**Elastic constant C11, Poisson's ratio, bulk modulus and maximum zone-centre phonon frequency without LO shift for a set of crystals that contain silicon**

The calculations used PET-OMat-S in UPET and cover 17 crystals that contain silicon. For each, the table gives the elastic constant C11, Poisson's ratio, bulk modulus and maximum zone-centre phonon frequency without LO shift.

```
crystal,C11 (GPa),Poisson's ratio,bulk modulus (GPa),"max. phonon at Γ, no LO shift (cm⁻¹)"
CoAg2SiTe4 (I-4),55,0.3666,44.5,312.0
CdSiTeC (R3m),87,0.3341,44.4,863.2
Ba3SrSi8 (R32),87,0.2864,51.3,348.1
Si4GeSn (P3m1),133,0.2289,68.6,471.8
Si9Sn (R3m),150,0.2248,76.9,494.4
HfV2Si (Heusler),152,0.3945,143.0,295.2
CoNiSiSn (P4mm),162,0.3757,133.9,324.8
Pd3PtSi4 (P4mm),164,0.3569,151.1,376.8
Ti2NiSi6 (I4/mmm),205,0.2295,127.8,375.0
InFe6Si (R-3m),239,0.3287,128.6,371.4
FeCo2Si6 (P-3m1),243,0.2925,143.1,355.8
Ni5Pd3Si2Ge2 (P3m1),247,0.3770,127.7,348.6
Hf2SiC (R-3m),269,0.3146,159.9,565.3
Ti2TaSiC4 (P3m1),277,0.3348,176.6,764.9
TaSiC2 (P-4m2),311,0.3628,188.6,711.0
VRuSi (P-62m),335,0.3251,205.5,472.4
Nb2SiN3 (P-3m1),492,0.2715,280.4,702.6
```

- Nb2SiN3 shows the highest bulk modulus, 280.4 GPa. At the other end, CdSiTeC has the lowest bulk modulus, 44.4 GPa.
- The bulk modulus mostly increases with the elastic constant C11, so a higher elastic constant C11 usually means a higher bulk modulus.
- Ni5Pd3Si2Ge2 and HfV2Si run against this tendency. Ni5Pd3Si2Ge2 has the higher elastic constant C11 of the two (247 GPa against 152 GPa), yet its bulk modulus is lower (127.7 GPa against 143.0 GPa).